We calculated the density, volume per atom and density of states near the Fermi level of 10 crystals of space group Amm2 with PBEsol in GPAW. The table collects the results.

```
crystal	density (g/cm³)	volume per atom (Å³)	DOS within 0.2 eV of the Fermi level (states/eV per atom)
IrRu4W	15.650	13.8	0.823
PdPt3Si4	11.660	14.3	0.143
Ni5AuSn2	11.244	13.4	0.601
Cu2Ag3AuSn2	10.844	16.9	0.270
CoPd5Si2Ge	9.649	13.8	0.457
In2Cu3Sb	8.329	18.0	0.342
LiGaNi3Cu3	8.162	11.3	0.540
GeSn	7.029	22.6	0.383
TiAl2CoNi2	6.348	12.1	0.648
Ca2Zr2Te3Se3	4.882	30.0	0.193
```

The volume per atom ranges from 11.3 Å³ for LiGaNi3Cu3 to 30.0 Å³ for Ca2Zr2Te3Se3. In general, the volume per atom is smaller for crystals whose density of states near the Fermi level is higher. Against this tendency, IrRu4W has a higher density of states near the Fermi level than LiGaNi3Cu3 (0.823 states/eV per atom and 0.540 states/eV per atom) and still a larger volume per atom (13.8 Å³ and 11.3 Å³). The 3 crystals that contain nickel have a mean volume per atom of 12.3 Å³, the others one of 18.5 Å³. Not all of these crystals are necessarily accessible in practice. Some exist only on paper, and the calculations do not settle this.